Here we have 8 crystals that contain vanadium. For each one, the Debye temperature, formation energy and volume per atom were calculated with PET-OMat-S in UPET.

| crystal | structure | elastic Debye temperature (K) | formation energy (eV/atom) | volume per atom (Å³) |
|---|---|---|---|---|
| TaNbV2CN3 | P4mm | 560.85 | -0.860 | 10.09 |
| Hf7V | P-6m2 | 232.83 | 0.098 | 21.49 |
| Hf3V2N5 | Immm | 506.33 | -1.474 | 10.69 |
| TaVC2 | P3m1 | 381.72 | -0.041 | 12.59 |
| V2FePd | P4/mmm | 390.83 | -0.161 | 13.00 |
| ScV2IN2 | P-6m2 | 484.91 | -0.759 | 14.19 |
| TiVWC2 | R3m | 561.20 | -0.488 | 11.22 |
| VCo6Ge6 | P6/mmm | 474.65 | -0.204 | 12.90 |

- TiVWC2 has the highest Debye temperature here, 561.20 K. Hf7V has the lowest, 232.83 K.
- Now compare the formation energy with the Debye temperature. Crystals whose formation energy is higher mostly have a lower Debye temperature. This is a tendency, not a strict rule.
- TiVWC2 and Hf3V2N5 break the pattern. The formation energy of TiVWC2 is higher: -0.488 eV/atom against -1.474 eV/atom. But its Debye temperature is higher: 561.20 K against 506.33 K.
- Group the crystals. The 3 that contain nitrogen have a mean Debye temperature of 517.36 K. The remaining ones have a mean of 408.25 K.